Calculated band gap and mean nearest-neighbour distance for crystals that contain zirconium

In this exercise we look at 9 crystals that contain zirconium. Their band gap and mean nearest-neighbour distance were calculated with LAK, using VASP, and are listed in the table. One column is not a calculated result: the mean atomic mass, which is fixed by the formula.

```json
[
  {"crystal": "ZrHfO4", "structure": "I4_1/a", "mean atomic mass (u)": 55.6, "band gap (eV)": 4.97, "mean nearest-neighbour distance (Å)": 2.05},
  {"crystal": "PbZrO3", "structure": "cubic perovskite", "mean atomic mass (u)": 69.3, "band gap (eV)": 2.87, "mean nearest-neighbour distance (Å)": 2.27},
  {"crystal": "ZrHfPb2O6", "structure": "I4mm", "mean atomic mass (u)": 78.0, "band gap (eV)": 2.85, "mean nearest-neighbour distance (Å)": 2.14},
  {"crystal": "ZrHf3C4", "structure": "Cmmm", "mean atomic mass (u)": 84.3, "band gap (eV)": 0.00, "mean nearest-neighbour distance (Å)": 2.33},
  {"crystal": "Zr3AlN", "structure": "Cmcm", "mean atomic mass (u)": 62.9, "band gap (eV)": 0.00, "mean nearest-neighbour distance (Å)": 2.42},
  {"crystal": "ZrO", "structure": "rock salt", "mean atomic mass (u)": 53.6, "band gap (eV)": 0.00, "mean nearest-neighbour distance (Å)": 2.32},
  {"crystal": "ZrTi3Si4", "structure": "Pm", "mean atomic mass (u)": 43.4, "band gap (eV)": 0.00, "mean nearest-neighbour distance (Å)": 2.51},
  {"crystal": "Zr2NbO6", "structure": "Immm", "mean atomic mass (u)": 41.3, "band gap (eV)": 0.00, "mean nearest-neighbour distance (Å)": 2.21},
  {"crystal": "Zr3Sn", "structure": "Pm-3n", "mean atomic mass (u)": 98.1, "band gap (eV)": 0.00, "mean nearest-neighbour distance (Å)": 2.95}
]
```

The mean nearest-neighbour distance ranges from 2.05 Å for ZrHfO4 to 2.95 Å for Zr3Sn. A larger band gap mostly goes with a smaller mean nearest-neighbour distance in this table. PbZrO3 goes against this tendency. Its band gap is larger than that of ZrHfPb2O6 (2.87 eV against 2.85 eV), yet its mean nearest-neighbour distance, 2.27 Å, is larger than the 2.14 Å of ZrHfPb2O6.